The volume per atom and formation energy of crystals that contain copper from calculation

The table lists the volume per atom and formation energy of 11 crystals that contain copper, calculated with PBE in VASP 6.6.1.

| crystal | structure | volume per atom (Å³) | formation energy (eV/atom) |
|---|---|---|---|
| SrCaCu2Sb2 | P-3m1 | 25.15 | −0.69 |
| AlCu4Ag | Pm | 13.49 | −0.04 |
| GaCuAg | R3m | 15.60 | 0.02 |
| AlCu | WC type | 13.75 | −0.13 |
| Ti4CoNiCu2 | P2_1/m | 14.01 | −0.18 |
| LiCuHBr | R3m | 17.16 | −0.46 |
| ScAlCu2O4 | C2/m | 11.70 | −2.18 |
| Al8NiCu3 | C2 | 14.68 | −0.24 |
| Al5CuIr | P-6m2 | 15.25 | −0.19 |
| Cu8SbAs3 | Amm2 | 15.04 | 0.02 |
| Mg4CoCu | P6_222 | 17.68 | −0.02 |

No consistent trend links the volume per atom to the formation energy here.